We begin with a table of 10 crystals that contain oxygen and their maximum zone-centre phonon frequency without LO shift and mean nearest-neighbour distance. The values come from calculations with PBE+D3, carried out in SIESTA 5.4.2.

```
crystal   structure  max. phonon at Γ, no LO shift (cm⁻¹)  mean nearest-neighbour distance (Å)
In2IBrO2       P4mm                                554.45                               2.5644
LiAuO        I4/mmm                                681.32                               1.9787
GeO2         rutile                                796.28                               1.9143
Bi2IBrO2       P4mm                                437.92                               2.6902
NaNO3          R-3c                               1347.39                               1.5046
SnO2         rutile                                720.85                               2.0957
As2IBrO2       P4mm                                459.11                               2.4766
GaBiO3         R-3c                                665.01                               2.0818
LiInO2     I4_1/amd                                533.13                               2.2008
SrMg2CO        P3m1                                497.03                               2.3339
```

- Crystals with a higher maximum zone-centre phonon frequency without LO shift tend to have a smaller mean nearest-neighbour distance.
- An exception is In2IBrO2. Its maximum zone-centre phonon frequency without LO shift (554.45 cm⁻¹) is higher than that of SrMg2CO (497.03 cm⁻¹), while its mean nearest-neighbour distance (2.5644 Å) is larger than that of SrMg2CO (2.3339 Å).
- Of all the crystals listed, Bi2IBrO2 has the largest mean nearest-neighbour distance, at 2.6902 Å. The smallest mean nearest-neighbour distance belongs to NaNO3, at 1.5046 Å.

These results do not establish that each crystal can be made. A few of them exist only as entries on paper.